### Formation energy and net spin moment per atom of crystals that contain manganese: calculated values

For 9 crystals that contain manganese, the formation energy and net spin moment per atom were computed with PBE+U in VASP, and the results appear in the table. Unlike the other columns, the mean atomic mass required no calculation beyond the formula.

| crystal | structure | mean atomic mass (u) | formation energy (eV/atom) | net moment per atom (μB) |
|---|---|---|---|---|
| VMnFeO6 | P4_2nm | 28.6 | -1.931 | 0.22 |
| Mn2Co3RuO8 | C2/m | 36.8 | -1.592 | 0.50 |
| Mn3Cr2InO9 | P6_3cm | 35.2 | -2.054 | 1.20 |
| NaMnF4 | P2_1/c | 25.7 | -2.924 | 0.67 |
| GdMnSb3 | Pbcm | 115.5 | -0.469 | 0.87 |
| Ba2V2MnO9 | P2_1 | 41.1 | -2.684 | 0.21 |
| MnAlFeO4 | Pnma | 28.8 | -2.368 | 0.00 |
| MnCr2Co2O8 | C2/m | 31.1 | -1.799 | 0.08 |
| MnB3O6 | Ibam | 18.3 | -2.454 | 0.40 |

No crystal in the table exceeded the net spin moment per atom of Mn3Cr2InO9, which came to 1.20 μB, and none fell below the 0.00 μB of MnAlFeO4. The net spin moments per atom did not follow the mean atomic masses in any evident way.